Listed below are 9 crystals that contain fluorine. For each, the maximum zone-centre phonon frequency without LO shift, minimum optical phonon frequency, formation energy and band gap were obtained by calculation with WC in SIESTA 5.4.2.

```json
[
  {"crystal": "RbO3F (R3m)", "max. phonon at Γ, no LO shift (cm⁻¹)": 949.7, "min. optical phonon at Γ (cm⁻¹)": -169, "formation energy (eV/atom)": -0.4852, "band gap (eV)": 2.2},
  {"crystal": "Na2PO8F (P3)", "max. phonon at Γ, no LO shift (cm⁻¹)": 1141.7, "min. optical phonon at Γ (cm⁻¹)": -137, "formation energy (eV/atom)": -0.7402, "band gap (eV)": 0.0},
  {"crystal": "ScCuNF (P3m1)", "max. phonon at Γ, no LO shift (cm⁻¹)": 587.9, "min. optical phonon at Γ (cm⁻¹)": -108, "formation energy (eV/atom)": -1.5774, "band gap (eV)": 0.9},
  {"crystal": "InCuNF (P3m1)", "max. phonon at Γ, no LO shift (cm⁻¹)": 570.7, "min. optical phonon at Γ (cm⁻¹)": -49, "formation energy (eV/atom)": -0.5414, "band gap (eV)": 0.0},
  {"crystal": "CsCu2F3 (Cmcm)", "max. phonon at Γ, no LO shift (cm⁻¹)": 468.4, "min. optical phonon at Γ (cm⁻¹)": -29, "formation energy (eV/atom)": -1.5561, "band gap (eV)": 1.1},
  {"crystal": "CuBiNF (P3m1)", "max. phonon at Γ, no LO shift (cm⁻¹)": 638.8, "min. optical phonon at Γ (cm⁻¹)": 15, "formation energy (eV/atom)": -0.2480, "band gap (eV)": 0.4},
  {"crystal": "Na2YTe2F (Cmmm)", "max. phonon at Γ, no LO shift (cm⁻¹)": 326.8, "min. optical phonon at Γ (cm⁻¹)": 28, "formation energy (eV/atom)": -1.7067, "band gap (eV)": 0.8},
  {"crystal": "Li2AgF3 (P6_3/mcm)", "max. phonon at Γ, no LO shift (cm⁻¹)": 534.4, "min. optical phonon at Γ (cm⁻¹)": 59, "formation energy (eV/atom)": -2.3077, "band gap (eV)": 1.6},
  {"crystal": "SrCdF4 (P4/mmm)", "max. phonon at Γ, no LO shift (cm⁻¹)": 382.4, "min. optical phonon at Γ (cm⁻¹)": 113, "formation energy (eV/atom)": -3.1463, "band gap (eV)": 4.1}
]
```

With respect to the formation energy, the extremes are CuBiNF at −0.2480 eV/atom and SrCdF4 at −3.1463 eV/atom. A higher formation energy goes, as a rule, with a higher maximum zone-centre phonon frequency without LO shift.

The tendency does not hold for CuBiNF and Na2PO8F. With a formation energy of −0.2480 eV/atom, CuBiNF exceeds Na2PO8F (−0.7402 eV/atom), but the maximum zone-centre phonon frequency without LO shift of CuBiNF, 638.8 cm⁻¹, is lower than that of Na2PO8F, 1141.7 cm⁻¹. The 3 crystals that contain nitrogen have a mean formation energy of −0.7889 eV/atom. For the remaining crystals the mean is −1.6570 eV/atom. Following the usual convention, an imaginary frequency is entered in the table as a negative number, and any such entry indicates that the structure in this form is not stable.